## Ionisation energy and band gap of films that contain tellurium

For 12 films that contain tellurium, the ionisation energy and band gap were computed at the HSE06@PBE level in GPAW 26.7.0 and are listed here. The structures used here had been relaxed beforehand with PBE.

```
crystal            crystal structure                    film  ionisation energy (eV)  band gap (eV)
GeSn2Te2Se(11-20)               P3m1                   6.5 Å                     4.9          0.900
Ga2Te3(010)                       Cc                  19.3 Å                     5.3          1.169
Al2TeC(11-20)                    R3m                   9.2 Å                     4.9          1.216
HgTe(10-10)                   P3_121                  14.9 Å                     5.6          1.405
KInTe2(101)                   I4/mcm                   8.5 Å                     5.2          2.055
AgInTe2(110)                   I-42d                   4.6 Å                     5.9          2.213
CdPbTeS(11-20)                   R3m                   8.5 Å                     5.7          2.409
BeCdHgTe3(11-20)                P3m1                   4.5 Å                     5.9          2.597
ZnBeTeS(11-20)                   R3m                   7.8 Å                     5.8          2.765
BeTe(11-20)                 wurtzite                  14.0 Å                     5.7          2.831
Zn6Cd2TeS7(11-20)                  –  8 Å, Te at the surface                     6.7          3.198
Mg3Te2Se(10-10)               P6_3mc                   3.9 Å                     6.2          3.404
```

Taking only the 3 crystals that contain cadmium gave a mean ionisation energy of 6.1 eV. The other crystals averaged 5.5 eV. In most cases, the crystals with the higher ionisation energy also showed the larger band gap. The trend did not hold for AgInTe2(110) and BeTe(11-20): AgInTe2(110) had the higher ionisation energy (5.9 eV, against 5.7 eV for BeTe(11-20)), but its band gap, 2.213 eV, was smaller than that of BeTe(11-20), 2.831 eV.